Effective electron mass and electronic permittivity across crystals that contain oxygen

The table below collects the effective electron mass and electronic permittivity for 8 crystals that contain oxygen, computed with PBE in VASP. These calculations start from structures relaxed earlier with another method, namely PBEsol. As for the mean atomic mass, that's read straight off the formula rather than computed.

| crystal | electron mass (mₑ) | mean atomic mass (u) | electronic relative permittivity |
|---|---|---|---|
| ZnCdSn2O6 (R3) | 0.18 | 51 | 4.7 |
| MgGeO3 (C2/m) | 0.34 | 29 | 3.4 |
| YInO3 (R3c) | 0.39 | 50 | 4.4 |
| K3Ta2NbO9 (P4/mmm) | 0.39 | 48 | 5.8 |
| Li2HgGeO4 (C222_1) | 0.39 | 44 | 3.9 |
| SnSiO4 (P2) | 0.47 | 35 | 3.0 |
| BaTaSbO6 (P312) | 0.57 | 60 | 3.8 |
| NaLi7O4 (Cm) | 0.66 | 11 | 2.9 |

There's a trend here: go to a higher electronic permittivity and the mean atomic mass tends to be higher too. Take K3Ta2NbO9 and BaTaSbO6, though. The electronic permittivity of K3Ta2NbO9 is higher, 5.8 to 3.8, but its mean atomic mass, at 48 u, is lower than the 60 u of BaTaSbO6. If we look down the electronic permittivity column, K3Ta2NbO9 has the highest electronic permittivity, 5.8, while NaLi7O4 has the lowest electronic permittivity, 2.9.